**On the mean nearest-neighbour distance, effective hole mass, density and formation energy of crystals of four elements**

For 7 crystals of four elements we list here the mean nearest-neighbour distance, effective hole mass, density and formation energy, which were obtained from calculations with PBEsol, carried out in Quantum ESPRESSO.

\begin{tabular}{lrrrr}
\hline
crystal & mean nearest-neighbour distance (Å) & hole mass (mₑ) & density (g/cm³) & formation energy (eV/atom) \\
\hline
Ga3SbAsP (Cm) & 2.4196 & 0.07 & 5.2 & -0.250 \\
AlGaIn2P4 (R3m) & 2.4185 & 0.21 & 4.1 & -0.316 \\
ZnCd2SeS2 (Imm2) & 2.4099 & 0.25 & 5.0 & -0.652 \\
YSc2Al3N6 (P2/m) & 2.0565 & 0.30 & 4.4 & -1.436 \\
Al2Ga3Bi3O12 (R3) & 1.9605 & 2.95 & 7.2 & -1.856 \\
NaNb2HO6 (R3) & 1.7718 & 2.60 & 4.3 & -2.221 \\
LaB2BrO4 (P-1) & 1.6794 & 1.53 & 4.6 & -2.742 \\
\hline
\end{tabular}

Of the crystals listed, Ga3SbAsP has the highest formation energy, -0.250 eV/atom, and LaB2BrO4 the lowest, at -2.742 eV/atom. Sorting the table by mean nearest-neighbour distance and by formation energy gives one and the same order of crystals, with no exception. Grouping the crystals shows a mean formation energy of -2.273 eV/atom for the 3 that contain oxygen, set against -0.663 eV/atom for all the others.